We calculated the change in volume per atom and distance to the site's neighbours of 7 point defects in crystals that contain zinc with PBE, running the calculations in the unnamed code. The table gathers the results.

```
crystal   crystal structure                      defect  change in volume (%)  mean distance to neighbours (Å)
ZnSiAs2                 R3m                      25% Ga                   1.1                           2.4872
MnZn2Te3               Imm2  Bi-doped, cell of 36 atoms                   0.2                           2.7483
TaZnB4                 Pmmm                     6.25% C                  −0.1                           1.6528
Mg4ZnO5                I4/m  In-doped, cell of 40 atoms                   3.4                           2.2466
Mg2Zn3O5                R3m                       20% F                   9.8                           2.2286
Li2ZnSeO             P4/mmm  Mg-doped, cell of 40 atoms                   2.1                           1.9935
Zn5CdO6                P3m1                     16.7% P                   8.4                           2.3594
```

If you look for a link between change in volume per atom and distance to the site's neighbours here, you will not find a clear one.